Crystals of space group Pnma: band gap, density and effective electron mass

The table below lists the band gap, density and effective electron mass of 14 crystals of space group Pnma, all calculated at the rev-vdW-DF2 level with VASP 6.6.1.

| crystal | band gap (eV) | density (g/cm³) | electron mass (mₑ) |
|---|---|---|---|
| AsPO4 | 4.58 | 3.75 | 1.2 |
| SbSCl | 1.53 | 4.19 | 0.7 |
| MoO3 | 1.75 | 4.68 | 0.9 |
| In2SeS | 0.46 | 4.96 | 0.1 |
| SnICl | 2.32 | 5.00 | 0.5 |
| MgGeO3 | 2.95 | 5.14 | 0.4 |
| As2Se3 | 0.48 | 5.28 | 0.3 |
| Y2Se3 | 0.35 | 5.69 | 0.4 |
| CdGeO2 | 1.67 | 5.95 | 0.8 |
| BiSCl | 1.76 | 5.96 | 0.8 |
| PbHClO | 3.30 | 6.20 | 0.9 |
| BiSeCl | 1.58 | 6.40 | 0.3 |
| PbICl | 2.64 | 6.79 | 0.4 |
| HgO | 1.03 | 10.80 | 1.1 |

No crystal in the table exceeds HgO in density (10.80 g/cm³), and none falls below AsPO4 (3.75 g/cm³). Within this table, the density and the band gap show no clear relation to one another. Consider In2SeS and SnICl. Their densities are nearly equal, 4.96 g/cm³ against 5.00 g/cm³, whereas their band gaps, 0.46 eV against 2.32 eV, are not.